I computed the mean nearest-neighbour distance, elastic constant C11, elastic constant C33 and Young's modulus of 12 crystals of space group P4/mmm at the EAM level with LAMMPS 22 Jul 2025, and the table below summarizes the values.

\begin{tabular}{lrrrr}
\hline
crystal & mean nearest-neighbour distance (Å) & C11 (GPa) & C33 (GPa) & Young's modulus (GPa) \\
\hline
CoCuAg2 & 2.72 & 206.35 & 158 & 117 \\
Fe2CoPd5 & 2.66 & 288.69 & 232 & 161 \\
Fe2CoPt5 & 2.64 & 362.97 & 299 & 194 \\
Ti4NiCu5 & 2.62 & 123.16 & 125 & 91 \\
Fe6CoPd5 & 2.62 & 214.87 & 181 & 138 \\
NiPt & 2.59 & 301.05 & 240 & 157 \\
Fe2NiPt & 2.53 & 184.01 & 213 & 116 \\
Fe2NiCu & 2.52 & 230.17 & 154 & 122 \\
Fe4CoNi2Pt & 2.51 & 173.80 & 174 & 123 \\
Fe2CoNi5 & 2.50 & 285.37 & 199 & 177 \\
Fe8Co7Ni & 2.45 & 209.94 & 210 & 174 \\
Fe8Co7Pt & 2.45 & 240.04 & 230 & 192 \\
\hline
\end{tabular}

Of the crystals in the table, Fe2CoPt5 has the highest elastic constant C11 (362.97 GPa) and Ti4NiCu5 the lowest (123.16 GPa). There is a general tendency for the elastic constant C11 to be higher when the Young's modulus is higher. This does not hold for Fe8Co7Pt and NiPt. Although the Young's modulus of Fe8Co7Pt is higher (192 GPa compared with 157 GPa), its elastic constant C11 of 240.04 GPa is lower than the 301.05 GPa of NiPt. Fe2CoPt5 and Fe8Co7Pt have nearly the same Young's modulus (194 GPa and 192 GPa), but clearly different elastic constants C11 (362.97 GPa and 240.04 GPa).